Calculations with PBEsol, run in VASP, supply the minimum direct gap and mean nearest-neighbour distance of the 16 crystals that contain germanium in the table.

| crystal | structure | minimum direct gap (eV) | mean nearest-neighbour distance (Å) |
|---|---|---|---|
| Si3GeO8 | P321 | 4.76 | 1.6259 |
| SiGeO4 | Ima2 | 4.11 | 1.6510 |
| GeSnO4 | I4_1/a | 1.23 | 1.8387 |
| Ti2SiGeO8 | Immm | 1.14 | 1.8467 |
| Zr3SiGe2N8 | Pm | 1.99 | 1.8771 |
| HfGe3O8 | P2 | 2.68 | 1.8783 |
| Mg4Hf2SiGeN8 | P1 | 2.90 | 1.9238 |
| LaTaGe2O6 | C2/m | 2.39 | 1.9993 |
| Ge3Se4O2 | P1 | 1.50 | 2.0531 |
| MgGeCS | Pmm2 | 0.62 | 2.0984 |
| Ge2Se3S | C2 | 1.64 | 2.3064 |
| Ba6GeO8 | Fm-3m | 0.90 | 2.3544 |
| GeSe2 | C222_1 | 1.09 | 2.3783 |
| SiGe3 | R-3m | 0.21 | 2.4198 |
| MgGeAs2 | I-42d | 0.68 | 2.4824 |
| Ge2Pb4TeSe4S | Amm2 | 0.50 | 2.8034 |

SiGe3 has the smallest minimum direct gap of the set and Si3GeO8 the largest, with 0.21 eV and 4.76 eV. Crystals with a larger minimum direct gap tend to have a smaller mean nearest-neighbour distance. One exception involves Mg4Hf2SiGeN8 and GeSnO4. Although Mg4Hf2SiGeN8 has the larger minimum direct gap, with 2.90 eV against 1.23 eV, its mean nearest-neighbour distance of 1.9238 Å is larger than that of GeSnO4, 1.8387 Å. Averaged over the 6 crystals that contain silicon, the minimum direct gap comes to 2.52 eV, compared with 1.32 eV for the rest.